Table of mean nearest-neighbour distance and net spin moment per atom for crystals of two elements

Calculations with BEEF-vdW in VASP give the mean nearest-neighbour distance and net spin moment per atom of the 8 crystals of two elements shown in the table.

| crystal | structure | mean nearest-neighbour distance (Å) | net moment per atom (μB) |
|---|---|---|---|
| CrN | rock salt | 2.091 | 1.359 |
| V2O3 | R-3c | 1.981 | 0.800 |
| Ti3Co4 | I4/mmm | 2.542 | 0.668 |
| TiCu3 | Cu3Au type | 2.694 | 0.368 |
| AlFe | CsCl type | 2.491 | 0.335 |
| VO2 | P4_2/mnm | 1.931 | 0.333 |
| VO2 | rutile | 1.931 | 0.333 |
| MnIr | P4/mmm | 2.642 | 0.000 |

Within this set, the net spin moment per atom does not follow the mean nearest-neighbour distance in any clear way.